### Calculated mean nearest-neighbour distance, Drude plasma energy and product of resistivity and mean free path of crystals that contain aluminium

This table holds the mean nearest-neighbour distance, Drude plasma energy and product of resistivity and mean free path of 14 crystals that contain aluminium. All values were computed in VASP 6.6.1 at the PBE level.

```
crystal   structure  mean nearest-neighbour distance (Å)  Drude plasma energy (eV)  resistivity × mean free path (×10⁻¹⁶ Ω m²)
TiAlN2        P-4m2                                 1.94                      3.72                                       12.13
Al3NiPt        P3m1                                 2.49                      5.29                                       15.88
Al3CoRu2      P-3m1                                 2.54                      5.40                                        8.94
TaAlCoRh       P4mm                                 2.56                      5.15                                        9.27
Al2Ni          C2/c                                 2.58                      4.18                                       16.61
TiAl2Cu        Imm2                                 2.66                      4.67                                        9.04
Al3Cu         P-3m1                                 2.67                      9.18                                        7.46
Hf2AlCu        P3m1                                 2.76                      3.43                                       16.08
Zn2AlAg       F-43m                                 2.77                      9.74                                        6.54
TiAl3          Imm2                                 2.80                      5.04                                       13.51
TiNbAl2      P4/mmm                                 2.83                      4.93                                       10.57
TiAl5         P-62m                                 2.84                      4.95                                       11.39
AlAg         P4/nmm                                 2.84                      8.46                                        7.86
ScAlAg2     Heusler                                 2.86                      4.74                                       13.85
```

The largest product of resistivity and mean free path in the set belongs to Al2Ni at 16.61 ×10⁻¹⁶ Ω m², the smallest to Zn2AlAg at 6.54 ×10⁻¹⁶ Ω m². In most cases a crystal whose Drude plasma energy is higher than another's has a product of resistivity and mean free path that is smaller. Compare Al3NiPt and TiAl2Cu: the Drude plasma energy is 5.29 eV for Al3NiPt and 4.67 eV for TiAl2Cu, while the product of resistivity and mean free path is 15.88 ×10⁻¹⁶ Ω m² and 9.04 ×10⁻¹⁶ Ω m². So here the higher Drude plasma energy goes with the larger product of resistivity and mean free path.